## Gallium-doped crystals compared by distance to the site's neighbours and change in volume per atom

The table below lists the distance to the site's neighbours and change in volume per atom of 17 gallium-doped crystals, all calculated with CHGNet 0.3.0 in the chgnet package.

```
crystal	crystal structure	defect	mean distance to neighbours (Å)	change in volume (%)
WB2	P6_3/mmc	Ga-doped, cell of 48 atoms	1.9619	3.0
Si5GeN8	Cc	Ga-doped, cell of 28 atoms	1.8938	2.7
Mg4Si2GeSnN8	P1	Ga-doped, cell of 32 atoms	1.9516	1.6
LuScSi2O7	C2	Ga-doped, cell of 44 atoms	1.8429	1.4
Fe3O4	Fd-3m	Ga-doped, cell of 28 atoms	1.8961	1.2
Si3Ge2	Cm	Ga-doped, cell of 30 atoms	2.4830	0.6
MgZnO2	P-6m2	Ga-doped, cell of 32 atoms	2.0016	0.5
NiCu2	fluorite	Ga-doped, cell of 24 atoms	2.3578	0.2
ZnO	rock salt	Ga-doped, cell of 32 atoms	2.0575	0.2
MgZnF4	Cmmm	Ga-doped, cell of 24 atoms	1.9683	0.1
Si5Ge	Imm2	Ga-doped, cell of 30 atoms	2.4652	0.0
CeAl2	cubic Laves	Ga-doped, cell of 24 atoms	2.8070	-0.2
IrO2	Pa-3	Ga-doped, cell of 24 atoms	2.0326	-0.7
ZnN2O6	Pa-3	Ga-doped, cell of 36 atoms	2.0081	-0.9
AlIn6As7	Cm	Ga-doped, cell of 28 atoms	2.5118	-1.5
BaSrZrTiO6	F-43m	Ga-doped, cell of 40 atoms	2.0596	-2.1
In2Cd3SnO8	Cm	Ga-doped, cell of 28 atoms	2.3581	-2.6
```

There is a general tendency in the table for a larger change in volume per atom to go along with a smaller distance to the site's neighbours. One exception is Ga-doped Si3Ge2. Its change in volume per atom of 0.6 % is larger than the -0.9 % of Ga-doped ZnN2O6, but its distance to the site's neighbours, at 2.4830 Å, is larger than that of Ga-doped ZnN2O6, at 2.0081 Å. No crystal here exceeds Ga-doped CeAl2 in distance to the site's neighbours, which reaches 2.8070 Å, and none falls below Ga-doped LuScSi2O7, at 1.8429 Å.